### Crystals that contain selenium: calculated bulk modulus, Young's modulus and formation energy

We calculated the bulk modulus, Young's modulus and formation energy for 19 crystals that contain selenium and collected the results in the table below. The method was SevenNet-l3i5, and the program was SevenNet.

| crystal | structure | bulk modulus (GPa) | Young's modulus (GPa) | formation energy (eV/atom) |
|---|---|---|---|---|
| Zr4SeS7 | R3m | 39 | 54.5 | -1.4880 |
| Sc2GaInSe6 | R3 | 36 | 34.0 | -1.0250 |
| K5AgSe3 | P-62m | 20 | 14.3 | -0.9027 |
| MnBeSeS | Pmm2 | 77 | 69.9 | -0.6677 |
| GaInSe2 | P2/m | 43 | 52.2 | -0.4052 |
| AlGaAg2Se4 | Aem2 | 48 | 38.1 | -0.4929 |
| TaNb3Se8 | P2/m | 74 | 107.6 | -0.6289 |
| Zn2Hg2SeS3 | P3m1 | 52 | 45.0 | -0.4189 |
| Zn3Te2Se | Cmc2_1 | 48 | 51.9 | -0.5390 |
| Zn7Te2Se2S3 | Imm2 | 57 | 57.0 | -0.6551 |
| Pb2SeS | R-3m | 48 | 59.3 | -0.5524 |
| BaZnSeO | Pm | 43 | 30.6 | -1.6417 |
| Cd3HgSeS3 | Pm | 51 | 40.4 | -0.5170 |
| LiInSeS | I2_12_12_1 | 32 | 39.9 | -0.9145 |
| Zn4TeSe3 | P3m1 | 52 | 49.5 | -0.6301 |
| LiGaSe2 | Ima2 | 33 | 35.1 | -0.8511 |
| TiNb3Se8 | C2/m | 65 | 96.9 | -0.7263 |
| TeSeO6 | R-3 | 106 | 227.6 | -0.4588 |
| MgZnSe2 | Cmmm | 45 | 32.6 | -0.9322 |

Next we compared the bulk modulus with the Young's modulus. Crystals with a higher bulk modulus mostly had a higher Young's modulus as well, though not in every case. The trend breaks for AlGaAg2Se4 and Zr4SeS7. Although the bulk modulus of AlGaAg2Se4 is higher (48 GPa, compared with 39 GPa for Zr4SeS7), the Young's modulus of AlGaAg2Se4 is lower (38.1 GPa, compared with 54.5 GPa). Likewise, BaZnSeO had a higher bulk modulus than LiInSeS (43 GPa versus 32 GPa). Its Young's modulus, however, was lower: we obtained 30.6 GPa for BaZnSeO and 39.9 GPa for LiInSeS. It was also useful to average by group. For the 4 crystals that contain tellurium, the mean Young's modulus came to 96.5 GPa, compared with 50.0 GPa for the remaining crystals. Looking down the Young's modulus column, we found the largest value for TeSeO6 (227.6 GPa) and the smallest for K5AgSe3 (14.3 GPa).